This table reports calculated density of states near the Fermi level and pair interaction energy for 8 point defects in crystals that contain aluminium. The calculations used PBEsol in the unnamed code.

| crystal | crystal structure | defect | DOS within 0.4 eV of the Fermi level (states/eV per atom) | pair interaction energy, negative for attraction (eV) |
|---|---|---|---|---|
| ThAl2 | cubic Laves | far pair of Zn dopants, cell of 24 atoms | 0.85 | −0.012 |
| TiAl | P4/mmm | close pair of Ge dopants, cell of 32 atoms | 0.82 | 0.053 |
| Mn3Al10 | P6_3/mmc | middle pair of Ga dopants, cell of 26 atoms | 0.52 | 0.003 |
| AlRh | CsCl type | middle pair of Co dopants, cell of 32 atoms | 0.35 | −0.010 |
| AlPd | CsCl type | middle pair of Ga dopants, cell of 32 atoms | 0.34 | 0.002 |
| AlNi | CsCl type | close pair of Si dopants, cell of 32 atoms | 0.33 | 0.080 |
| Ca2Al7Cu | Cmm2 | far pair of Sn dopants, cell of 30 atoms | 0.29 | 0.345 |
| NbAl6W | I4/mmm | middle pair of Zn dopants, cell of 32 atoms | 0.27 | 0.101 |

Ca2Al7Cu (far pair of Sn dopants) has the highest pair interaction energy in the table (0.345 eV), and ThAl2 (far pair of Zn dopants) the lowest pair interaction energy (−0.012 eV). In most cases, the density of states near the Fermi level is lower where the pair interaction energy is higher. Comparing TiAl (close pair of Ge dopants) with AlRh (middle pair of Co dopants) gives a counterexample. The pair interaction energy of TiAl (close pair of Ge dopants) (0.053 eV) exceeds that of AlRh (middle pair of Co dopants) (−0.010 eV), while the density of states near the Fermi level of TiAl (close pair of Ge dopants) (0.82 states/eV per atom) is higher than that of AlRh (middle pair of Co dopants) (0.35 states/eV per atom).